## Maximum gap near the Fermi level, defect formation energy and outward shift of the neighbours of nitrogen vacancies from calculation

This table gives the maximum gap near the Fermi level, defect formation energy and outward shift of the neighbours of 7 nitrogen vacancies. Every value was computed with PBEsol using Quantum ESPRESSO.

| crystal | crystal structure | defect | max. gap near the Fermi level (eV) | defect formation energy (eV) | mean outward shift of neighbours (Å) |
|---|---|---|---|---|---|
| Ca2HN | P-3m1 | N vacancy, cell of 35 atoms | 0.86 | 3.26 | 0.117 |
| Zr3N4 | I-43d | N vacancy, cell of 27 atoms | 0.87 | 3.84 | 0.005 |
| Ge3Sn3N8 | Pm | N vacancy (site 2 of 8), cell of 27 atoms | 0.80 | 1.84 | -0.097 |
| ZnGeN2 | R3m | N vacancy (next to 3 Ge and 1 Zn), cell of 27 atoms | 0.56 | 2.58 | -0.045 |
| Y2Sc3AlN6 | Cm | N vacancy (next to 1 Sc and 4 Y), cell of 35 atoms | 0.39 | 3.13 | 0.054 |
| Y2Sc3N5 | C2/m | N vacancy (next to 3 Sc and 3 Y), cell of 29 atoms | 0.35 | 3.41 | 0.090 |
| Ga4InN5 | I-4 | N vacancy (next to 3 Ga and 1 In), cell of 29 atoms | 1.92 | 3.10 | -0.041 |

At 3.84 eV, the defect formation energy of the N vacancy in Zr3N4 is the highest listed. The N vacancy in Ge3Sn3N8 sits at the other end with 1.84 eV. Sorting by defect formation energy shows a tendency: the higher the defect formation energy, the larger the outward shift of the neighbours, with some departures. Consider the N vacancy in Zr3N4 and the N vacancy in Ca2HN. Although the defect formation energy of the N vacancy in Zr3N4 is higher (3.84 eV against 3.26 eV), its outward shift of the neighbours is smaller: 0.005 Å against 0.117 Å. For the N vacancy in Y2Sc3AlN6 and the N vacancy in Ga4InN5, the defect formation energy hardly differs (3.13 eV against 3.10 eV), while the outward shift of the neighbours does (0.054 Å against -0.041 Å).

All defects are neutral. Their energies refer to atoms exchanged with the pure elements.